# Crystals that contain aluminium and their calculated formation energy and mean nearest-neighbour distance

Calculations with VASP at the PBEsol level yielded the formation energy and mean nearest-neighbour distance reported below for 6 crystals that contain aluminium. The column of mean atomic masses is derived from the formulas and is not a result of the calculations.

```
crystal      structure  mean atomic mass (u)  formation energy (eV/atom)  mean nearest-neighbour distance (Å)
TiAl              Pnma                    37                       -0.39                                 2.71
Al3Ga2P5            Cm                    38                       -0.50                                 2.36
Y2TiAlN4         P-42m                    39                       -1.38                                 2.04
TaAlO4          Cmc2_1                    45                       -2.79                                 1.84
Al2Ga2Bi3Sb         Pm                   118                        0.07                                 2.84
Hf2AlPt           Pmmm                   145                       -0.66                                 2.86
```

The mean nearest-neighbour distance ranges from 1.84 Å for TaAlO4 to 2.86 Å for Hf2AlPt. Across the table, the mean nearest-neighbour distance generally follows the formation energy: where the formation energy is higher, the mean nearest-neighbour distance is usually larger too. Not all pairs follow the trend. For TiAl, the formation energy is higher than for Hf2AlPt (-0.39 eV/atom against -0.66 eV/atom), while the mean nearest-neighbour distance of TiAl (2.71 Å) is smaller than that of Hf2AlPt (2.86 Å).